# Data: density of states near the Fermi level, density, volume per atom and formation energy of crystals that contain nickel

8 crystals that contain nickel, density of states near the Fermi level, density, volume per atom and formation energy. All values calculated with r2SCAN in VASP 6.6.1.

```
crystal       structure  DOS within 0.2 eV of the Fermi level (states/eV per atom)  density (g/cm³)  volume per atom (Å³)  formation energy (eV/atom)
KNi2Sb2P2          Immm                                                       0.41              4.9                22.323                     -0.2960
NiPt2IrSi4           Pm                                                       0.23             11.1                14.104                     -0.6807
Al4CoNiPt2           Pm                                                       0.28              9.7                13.188                     -0.7893
Ni3Pd        Cu3Au type                                                       1.32             10.0                11.766                      0.0312
CdNi3N            Pm-3m                                                       0.59              9.0                11.179                     -0.1190
CoNiSi2            P2_1                                                       0.39              6.7                10.758                     -0.4572
Mg2Co3Ni3C2        Pmmm                                                       0.52              6.7                10.610                     -0.0597
CoNiB2           P2_1/m                                                       0.44              7.5                 7.758                     -0.2752
```

As a tendency, formation energy is higher in crystals whose density of states near the Fermi level is higher. Al4CoNiPt2 and NiPt2IrSi4 depart from this. The density of states near the Fermi level of Al4CoNiPt2 is higher (0.28 states/eV per atom against 0.23 states/eV per atom), but its formation energy is lower (-0.7893 eV/atom against -0.6807 eV/atom).